We report the band gap, ionisation energy and electron affinity of 11 films with (010) faces. All values were obtained from PBE+D3 calculations performed with VASP. The crystal structures entering these calculations had been optimized with PBE.

| crystal | crystal structure | film | band gap (eV) | ionisation energy (eV) | electron affinity (eV) |
|---|---|---|---|---|---|
| LiInSe2(010) | Pna2_1 | 4.3 Å | 2.2 | 6.15 | 3.937 |
| AlGa2P3(010) | Imm2 | 11.7 Å | 1.2 | 5.50 | 4.300 |
| Mg2ZnCdO4(010) | Amm2 | 16.0 Å | 1.0 | 5.60 | 4.630 |
| Cd2SnO4(010) | Pbam | 5.1 Å | 0.9 | 5.62 | 4.717 |
| Si2GeN4(010) | P2_1/m | 7.5 Å | 0.9 | 5.84 | 4.944 |
| Al3InSb2P2(010) | Cm | 10.6 Å | 0.9 | 5.14 | 4.287 |
| GeSnO4(010) | Cmmm | 13.3 Å | 0.8 | 7.42 | 6.592 |
| Al5Ga5In5As9P6(010) | – | 10 Å, P at the surface | 0.8 | 5.10 | 4.270 |
| AlGaInAs3(010) | – | 10 Å, As at the surface | 0.8 | 4.95 | 4.152 |
| SiGeN2O(010) | Cm | 4.5 Å | 0.7 | 6.29 | 5.611 |
| BaPSe3(010) | P2_1/c | 8.1 Å | 0.1 | 4.33 | 4.178 |

The electron affinity generally follows the ionisation energy, being larger in crystals whose ionisation energy is higher. This tendency is not without exceptions. Although LiInSe2(010) has the higher ionisation energy (6.15 eV against 5.50 eV for AlGa2P3(010)), its electron affinity of 3.937 eV is smaller than that of AlGa2P3(010), 4.300 eV. The 3 crystals that contain germanium have a mean electron affinity of 5.716 eV, compared with 4.309 eV for the remaining entries.